Below are the work function and density of states near the Fermi level of 7 films with (100) faces. All values were calculated at the LDA level with VASP. The crystal structures had been relaxed with PBEsol before these calculations.

```
crystal,crystal structure,film,work function (eV),DOS within 0.2 eV of the Fermi level (states/eV per atom)
Y3Au2(100),P4/mbm,12.1 Å,3.71,1.153
IrW(100),–,"11 Å, Ir at the surface",5.32,0.720
TiWO4(100),Pmma,7.9 Å,4.90,0.268
TiGe2(100),Fddd,11.2 Å,4.30,0.659
ThNi(100),–,"14 Å, Th at the surface",3.00,0.962
CoNiCuRu(100),I-4m2,5.3 Å,5.29,1.859
SrPtGe3(100),I4mm,6.7 Å,4.20,0.490
```

The density of states near the Fermi level ranges from 0.268 states/eV per atom for TiWO4(100) to 1.859 states/eV per atom for CoNiCuRu(100). I see no clear relation between the density of states near the Fermi level and the work function in this table.